## Crystals that contain aluminium, calculated elastic constant C12, Young's modulus and Poisson's ratio

Below are elastic constant C12, Young's modulus and Poisson's ratio of 11 crystals that contain aluminium. All values were calculated in UPET 0.3.1 with PET-OMat-S.

```
crystal     structure  C12 (GPa)  Young's modulus (GPa)  Poisson's ratio
NbAl10W          P312       45.6                  213.8            0.176
TiCrAlC        P6_3mc       56.0                  259.1            0.193
AlMoN2          P-3m1      143.5                  485.2            0.221
V2AlN        P6_3/mmc       55.3                  265.6            0.228
Sc4Al2InN7        R3m      124.1                  300.3            0.247
TaMnAlCo        F-43m      120.4                  313.3            0.247
Al4CoAs4Se        R3m       44.0                   80.0            0.281
Al2NiAgRu        I4mm      113.0                  177.4            0.291
ScAl2InN4       P-42m      119.3                  191.7            0.293
AlGaRu4O8       F-43m      137.0                   92.2            0.420
AlCoAgIr        F-43m      162.2                   78.5            0.421
```

Of all entries, AlCoAgIr has the highest Poisson's ratio and NbAl10W the lowest Poisson's ratio, at 0.421 and 0.176. In most cases a crystal with a higher Young's modulus has a lower Poisson's ratio. TaMnAlCo is an exception: its Young's modulus is higher than that of NbAl10W (313.3 GPa against 213.8 GPa), yet its Poisson's ratio is higher (0.247 against 0.176). Likewise, Sc4Al2InN7 has a higher Young's modulus than TiCrAlC (300.3 GPa against 259.1 GPa), and its Poisson's ratio (0.247) is nonetheless higher than that of TiCrAlC (0.193). Although Al4CoAs4Se and AlCoAgIr have almost equal Young's modulus (80.0 GPa, 78.5 GPa), the Poisson's ratio is 0.281 for Al4CoAs4Se and 0.421 for AlCoAgIr.